Survey of crystals of space group P6_3/mmc that contain nitrogen: volume per atom and transverse speed of sound

The table lists the volume per atom and transverse speed of sound of 11 crystals of space group P6_3/mmc that contain nitrogen, all calculated with PET-OMat-S in UPET 0.3.1.

\begin{tabular}{lrr}
\hline
crystal & volume per atom (Å³) & transverse speed of sound (km/s) \\
\hline
V2AlN & 11.805 & 4.6 \\
ScTi2N & 15.259 & 3.4 \\
YNbN2 & 12.327 & 4.6 \\
Zr3CN2 & 12.469 & 4.5 \\
AlN & 9.923 & 5.9 \\
MgSc2N & 17.903 & 3.5 \\
RuMoN2 & 10.047 & 3.5 \\
Hf2AlN & 15.841 & 3.1 \\
VWN2 & 9.428 & 4.7 \\
MgVN2 & 9.233 & 5.5 \\
Zr4AlN3 & 14.341 & 4.2 \\
\hline
\end{tabular}

The transverse speed of sound ranges from 3.1 km/s for Hf2AlN to 5.9 km/s for AlN. In general, the transverse speed of sound is lower where the volume per atom is larger, though not in every case. The tendency does not hold for Zr3CN2 and RuMoN2. The volume per atom of Zr3CN2 is larger (12.469 Å³ against 10.047 Å³), but its transverse speed of sound is higher (4.5 km/s against 3.5 km/s). AlN and RuMoN2 have nearly the same volume per atom, 9.923 Å³ and 10.047 Å³, but clearly different transverse speeds of sound: 5.9 km/s and 3.5 km/s. For the transverse speed of sound, the mean is 4.9 km/s over the 3 crystals that contain vanadium and 4.1 km/s over all others.